LDA calculations performed in VASP provide the minimum direct gaps of the 18 crystals that contain lutetium collected here. The crystal structures used here had previously been relaxed with r2SCAN. Of the quantities in the table, the mean atomic mass alone is fixed by the formula and is not a calculated result.

| crystal | structure | mean atomic mass (u) | minimum direct gap (eV) |
|---|---|---|---|
| LuTa3O9 | Pnma | 66.29 | 2.68 |
| LuYAl2O6 | Imm2 | 41.38 | 4.39 |
| Lu3NbO7 | Pnma | 66.35 | 2.82 |
| LuAgSeS | I4_1md | 98.47 | 1.48 |
| Lu2Zr2O7 | Fd-3m | 58.58 | 2.27 |
| LaLuIn2O6 | I-42m | 63.95 | 2.15 |
| LaLuY2O6 | I-42m | 58.77 | 2.82 |
| LaLuAl2O6 | P-3m1 | 46.38 | 3.64 |
| LuYIn2O6 | Imm2 | 58.95 | 2.10 |
| LaLuSc2O6 | I-42m | 49.98 | 3.36 |
| Lu2Hf2O7 | Fd-3m | 74.45 | 2.58 |
| La2Lu2Y2O9 | P3m1 | 63.30 | 3.61 |
| NaLuSeS | I4_1md | 77.25 | 1.70 |
| LuCN | C2/m | 67.00 | 1.34 |
| LuNbO4 | P-4m2 | 55.31 | 1.94 |
| LaLuGa2O6 | I-42m | 54.93 | 3.77 |
| Lu2Ti2O7 | Fd-3m | 50.70 | 2.57 |
| LuCuSeS | I4_1md | 87.39 | 1.32 |

Mean atomic mass and minimum direct gap are negatively correlated in this set: crystals whose mean atomic mass is higher mostly have a smaller minimum direct gap. The trend does not hold for Lu3NbO7 and LuNbO4. Although the mean atomic mass of Lu3NbO7, 66.35 u, is higher than that of LuNbO4, 55.31 u, the minimum direct gap of Lu3NbO7 (2.82 eV) is larger than that of LuNbO4 (1.94 eV). The tendency is also not followed by La2Lu2Y2O9 relative to Lu2Ti2O7. The mean atomic mass is higher for La2Lu2Y2O9 (63.30 u) than for Lu2Ti2O7 (50.70 u), whereas the minimum direct gap is larger for La2Lu2Y2O9 (3.61 eV) than for Lu2Ti2O7 (2.57 eV). LuYAl2O6 and LuCuSeS mark the two ends of the minimum direct gap range, at 4.39 eV and 1.32 eV respectively.